Calculations with PBE in the unnamed code gave the elastic constant C44 and band gap of 7 crystals that contain cadmium, which the table reports.

```
crystal           C44 (GPa)  band gap (eV)
CdHgS2 (P-4m2)           25          0.223
Ga2CdO4 (spinel)         83          1.611
LiCdC12 (P6/mmm)          0          0.000
Al2CdS4 (spinel)         53          2.466
Cd3Sb2P4 (P-43m)          8          0.000
ZnCdSeS (P3m1)           18          0.596
In2CdO4 (spinel)         59          0.916
```

The band gap and the elastic constant C44 tend to rise together: where the band gap is larger, the elastic constant C44 is mostly higher as well. Compared with Ga2CdO4, Al2CdS4 has a larger band gap (2.466 eV against 1.611 eV) but an elastic constant C44 that is lower (53 GPa against 83 GPa). This pair runs against the tendency. Ga2CdO4 shows the highest elastic constant C44 in the table, 83 GPa. The lowest elastic constant C44, 0 GPa, belongs to LiCdC12.